Table of defect formation energy and outward shift of the neighbours: tungsten vacancies

Here we compare 9 tungsten vacancies by their defect formation energy and outward shift of the neighbours. The values are not measured but calculated, with MACE-MPA-0 in MACE.

| crystal | crystal structure | defect | defect formation energy (eV) | mean outward shift of neighbours (Å) |
|---|---|---|---|---|
| NbWMo2 | Cmm2 | W vacancy, cell of 35 atoms | 3.74 | -0.014 |
| NbW2Mo2 | I4mm | W vacancy (8-fold site), cell of 24 atoms | 3.57 | -0.010 |
| WSe2 | – | W vacancy, sheet, cell of 35 atoms | 2.77 | -0.073 |
| AgW3 | P2/m | W vacancy (site 2 of 2), cell of 23 atoms | 2.31 | -0.039 |
| CrW3C2N2 | Fmm2 | W vacancy (next to 4 C and 2 N), −2.4% biaxial strain in the (001) plane, cell of 23 atoms | 2.08 | -0.005 |
| TiAlWC | P-3m1 | W vacancy, cell of 31 atoms | 2.01 | -0.104 |
| TiWN | P3m1 | W vacancy, cell of 26 atoms | 1.67 | 0.028 |
| Al8CuPtW2 | P4/mmm | W vacancy (next to 8 Al and 2 Pt), cell of 23 atoms | 0.85 | -0.044 |
| WMoN2 | P3m1 | W vacancy (site 2 of 2), cell of 31 atoms | -0.35 | -0.011 |

The defect formation energy ranges from -0.35 eV for the W vacancy in WMoN2 to 3.74 eV for the W vacancy in NbWMo2. Knowing the defect formation energy of a crystal in this table tells us little about its outward shift of the neighbours. Dividing the table into the 3 crystals that contain nitrogen and those that do not gives mean defect formation energy values of 1.13 eV and 2.54 eV respectively.

Defect energies here refer to neutral defects, where atoms are exchanged with the pure elements.